The table below gives the density and volume per atom of 11 crystals that contain magnesium, which I calculated with PET-MAD-S 1.6 in UPET 0.3.1. The mean atomic mass needs no calculation. I derived it from the formula of each crystal.

| crystal | structure | mean atomic mass (u) | density (g/cm³) | volume per atom (Å³) |
|---|---|---|---|---|
| Ba2MgI2Cl4 | I4/mmm | 77.17 | 3.45 | 37.130 |
| MgZnTe2 | R3m | 86.22 | 4.62 | 31.022 |
| MgCu2SnTe4 | I-4 | 97.56 | 5.40 | 30.005 |
| MgTe | NiAs type | 75.95 | 4.79 | 26.317 |
| MgCd7Se2S6 | P3m1 | 72.59 | 4.67 | 25.825 |
| Mg5Cd3S8 | P-42m | 44.70 | 3.14 | 23.632 |
| Mg5Pb | P-62m | 54.79 | 3.88 | 23.453 |
| Mg5Hg3 | P6_3/mcm | 90.41 | 7.00 | 21.437 |
| Li2MgCd | P6_3/mmc | 37.65 | 2.97 | 21.042 |
| K2MgZnF6 | Fm-3m | 28.19 | 3.63 | 12.882 |
| MgZnO2 | R3m | 30.42 | 4.28 | 11.810 |

I find the largest value of volume per atom for Ba2MgI2Cl4, 37.130 Å³, and the smallest for MgZnO2, 11.810 Å³. Where the volume per atom is larger, the mean atomic mass tends to be higher too. The tendency does not hold for MgTe and Mg5Hg3. Although MgTe has the larger volume per atom, 26.317 Å³ compared with 21.437 Å³, its mean atomic mass of 75.95 u is lower than the 90.41 u of Mg5Hg3. I cannot tell from these calculations whether every crystal listed can be made, and some are known only on paper.